Sheets that contain selenium: band gap and ionisation energy

The following table gathers calculated band gap and ionisation energy for 7 sheets that contain selenium. The calculations were performed in SIESTA 5.4.2 at the vdW-DF-C09 level. All structures had been relaxed beforehand at the PBE+D3(BJ) level.

| crystal | form | band gap (eV) | ionisation energy (eV) |
|---|---|---|---|
| MoSe2 | 2 layers | 1.135 | 5.1 |
| WMoSe4 | single layer | 1.601 | 5.4 |
| Ga2SeS | 2 layers | 1.785 | 5.7 |
| GaInSe2 | 2 layers | 1.052 | 5.8 |
| In2SeS | 2 layers | 1.246 | 5.8 |
| HfSnSe4 | single layer | 0.624 | 5.9 |
| Mo2SeS3 | single layer | 1.719 | 5.9 |

Averaged over the 3 crystals that contain molybdenum, the ionisation energy is 5.5 eV, compared with 5.8 eV for the others. As far as these crystals are concerned, the band gap and the ionisation energy seem to vary independently.